# Results for lead-doped crystals: distance to the site's neighbours, change in volume per atom and substitution energy

For 12 lead-doped crystals we calculated the distance to the site's neighbours, change in volume per atom and substitution energy with MACE-MPA-0+D3(BJ) in MACE, and the results are in the table below.

| crystal | crystal structure | defect | mean distance to neighbours (Å) | change in volume (%) | substitution energy (eV) |
|---|---|---|---|---|---|
| GaInO3 | R32 | Pb-doped, cell of 40 atoms | 2.23 | 2.9 | 2.88 |
| MnAlFe2 | Immm | Pb-doped, +0.75% biaxial strain in the (100) plane, cell of 32 atoms | 2.57 | 1.7 | 3.06 |
| CdGeP2 | I-42d | Pb-doped, cell of 32 atoms | 2.61 | 2.6 | 1.25 |
| GaAlAs2 | P3m1 | Pb-doped, cell of 48 atoms | 2.67 | 1.0 | 1.42 |
| Hf2SnSe3S3 | P3m1 | Pb-doped, cell of 36 atoms | 2.68 | 0.6 | 1.43 |
| GaIn3S4 | P3m1 | Pb-doped, cell of 32 atoms | 2.69 | 0.6 | 1.25 |
| AlGa2In3P6 | Cm | Pb-doped, cell of 36 atoms | 2.70 | 2.2 | 1.61 |
| Al4GaSb2As3 | Imm2 | Pb-doped, cell of 30 atoms | 2.78 | 2.3 | 1.35 |
| Sb2SeSI2 | P2_1/m | Pb-doped, cell of 24 atoms | 2.92 | -0.1 | -0.46 |
| InTe | P6_3/mmc | Pb-doped, cell of 32 atoms | 2.92 | 0.2 | 0.69 |
| InSb | zinc blende | Pb-doped, cell of 32 atoms | 2.94 | 0.9 | 0.73 |
| SbAs3Te6 | P2_1/m | Pb-doped, cell of 40 atoms | 3.15 | 0.1 | -0.34 |

Of all crystals in the table, Pb-doped MnAlFe2 has the highest substitution energy (3.06 eV) and Pb-doped Sb2SeSI2 the lowest substitution energy (-0.46 eV). There is a rough trend that the distance to the site's neighbours is smaller where the substitution energy is higher. Pb-doped AlGa2In3P6 and Pb-doped CdGeP2 go the other way. Although the substitution energy of Pb-doped AlGa2In3P6 (1.61 eV) is higher than that of Pb-doped CdGeP2 (1.25 eV), the distance to the site's neighbours of Pb-doped AlGa2In3P6 (2.70 Å) is larger than that of Pb-doped CdGeP2 (2.61 Å). The mean substitution energy is 0.32 eV for the 4 crystals that contain antimony and 1.70 eV for all other crystals in the table. These are neutral defects, with energies given for exchange of atoms with the pure elements.